# Band gap, net spin moment per atom, effective electron mass and effective hole mass of crystals that contain oxygen

Each row is one of 7 crystals that contain oxygen, and the columns give its band gap, net spin moment per atom, effective electron mass and effective hole mass as calculated with r2SCAN using the unnamed code.

```
crystal,band gap (eV),net moment per atom (μB),electron mass (mₑ),hole mass (mₑ)
NiMoO4 (Cmcm),2.1,0.3,2.37,1.54
Gd2O3 (Ia-3),3.8,2.8,0.58,1.69
Be3CoO4 (I-42m),1.7,0.4,1.08,6.29
GdYSc2O6 (Pmn2_1),4.6,0.7,2.68,1.03
Sr2LaRuO6 (R-3),1.1,0.3,0.89,3.75
MnO2 (P4_2nm),1.1,0.0,1.28,1.72
Gd2Ti2O7 (Fd-3m),3.2,1.3,0.92,1.27
```

The largest net spin moment per atom in the table belongs to Gd2O3 (2.8 μB), the smallest to MnO2 (0.0 μB). There is a clear tendency in the table. Crystals whose band gap is larger usually have a net spin moment per atom that is larger. Be3CoO4 and NiMoO4 break the rule: NiMoO4 has a larger band gap (2.1 eV against 1.7 eV) and still a smaller net spin moment per atom (0.3 μB against 0.4 μB). Take the 3 crystals that contain gadolinium. Their mean net spin moment per atom is 1.6 μB, against 0.2 μB for the others.